Below, 15 crystals that contain tin are listed together with their static permittivity, density, refractive index and band gap. All values were computed in the unnamed plane-wave code with r2SCAN+D3(BJ)-ATM.

```
crystal       structure  static relative permittivity  density (g/cm³)  long-wavelength refractive index  band gap (eV)
HfSnO4            F-43m                             4              3.4                              1.48           4.46
Ge3SnS8           I-42m                             9              3.5                              2.36           1.37
GeSnS4           I4_1/a                             9              3.6                              2.36           1.41
GeSn3S8           I-42m                            10              3.8                              2.38           1.35
SnS2           P4_2/nmc                            10              3.9                              2.39           1.41
SnO2               Pbcn                            12              7.1                              2.05           2.13
Mg2Zn2SiSnO8       Imm2                            12              5.2                              1.90           2.66
Zn4SiSnO8         F-43m                            14              6.0                              2.02           2.08
SiGeSn2O8         I-4m2                            14              5.9                              1.95           2.59
ZnSnO3              R3c                            15              6.9                              2.07           2.05
HfZn2SnO6            R3                            16              7.6                              2.07           3.11
Sr2SnO4            Cmce                            17              5.8                              1.91           3.74
Hf2SiSnO8         I-4m2                            38              7.4                              2.00           4.23
Sr2HfSnO6         Fm-3m                            56              7.0                              1.97           4.93
TiSnO4           I4_1md                            82              5.7                              2.31           2.21
```

Sr2HfSnO6 and GeSn3S8 mark the two ends of the band gap range, at 4.93 eV and 1.35 eV respectively. A larger band gap is, for most entries, accompanied by a lower refractive index. Compared with Mg2Zn2SiSnO8, Hf2SiSnO8 combines a larger band gap (4.23 eV versus 2.66 eV) with a higher refractive index (2.00 versus 1.90), contrary to the tendency stated above.